The table below gives the band gap and effective electron mass of 9 crystals that contain calcium, as calculated with PBEsol in CP2K. Structural relaxation had been carried out beforehand with r2SCAN. Measured band gaps are usually larger than those calculated with PBEsol.

| crystal | structure | band gap (eV) | electron mass (mₑ) |
|---|---|---|---|
| BaSrCa2Sb2O | I4mm | 0.5 | 0.121 |
| CaAg2O2 | I4_1/amd | 1.2 | 0.896 |
| Ca2ScSbO6 | P4/mmm | 1.4 | 0.352 |
| SrCaPt2O6 | P-6m2 | 1.5 | 0.855 |
| CaSnO3 | cubic perovskite | 1.5 | 0.203 |
| Ca3HfTiO7 | I4mm | 1.7 | 0.647 |
| CaTiO3 | cubic perovskite | 1.8 | 0.516 |
| CaZrO3 | cubic perovskite | 3.2 | 0.485 |
| CaHfO3 | cubic perovskite | 3.6 | 0.490 |

The band gap ranges from 0.5 eV for BaSrCa2Sb2O to 3.6 eV for CaHfO3. When the crystals are compared by effective electron mass and by band gap, no clear connection between the two is found.